A table of volume per atom and lattice thermal conductivity at 300 K for crystals that contain magnesium

The table below collects the volume per atom and lattice thermal conductivity at 300 K for 11 crystals that contain magnesium, computed with PET-OMat-S+D3(BJ) in UPET 0.3.1. Unlike the other columns, the mean atomic mass follows from the formula alone.

| crystal | structure | volume per atom (Å³) | mean atomic mass (u) | lattice thermal conductivity at 300 K (W/(m K)) |
|---|---|---|---|---|
| MgO | rock salt | 9.3 | 20.2 | 53 |
| Mg4ZnO5 | I4/mmm | 9.5 | 24.3 | 20 |
| CaMg2N2 | P-3m1 | 12.9 | 23.3 | 16 |
| MgZn3Te4 | P-43m | 29.4 | 91.4 | 11 |
| Mg3ZnTe4 | P-43m | 31.8 | 81.1 | 8 |
| MgZn2Te2Se | I-4m2 | 27.7 | 81.5 | 7 |
| Mg2TeSe | I-42d | 29.2 | 63.8 | 7 |
| MgZn2TeSe2 | P3m1 | 25.7 | 73.4 | 6 |
| CaMg2Bi2 | P-3m1 | 29.3 | 101.3 | 4 |
| KMgSb | P4/nmm | 30.7 | 61.7 | 4 |
| CsMgSb | P4/nmm | 35.2 | 93.0 | 2 |

Nothing in the table has a lattice thermal conductivity at 300 K above that of MgO, 53 W/(m K), or below that of CsMgSb, 2 W/(m K). As a rough rule in this table, a larger volume per atom goes along with a lower lattice thermal conductivity at 300 K, with some exceptions. Not every pair fits. With 29.4 Å³, MgZn3Te4 has a larger volume per atom than MgZn2TeSe2 (25.7 Å³), and still its lattice thermal conductivity at 300 K of 11 W/(m K) is higher than that of MgZn2TeSe2, 6 W/(m K).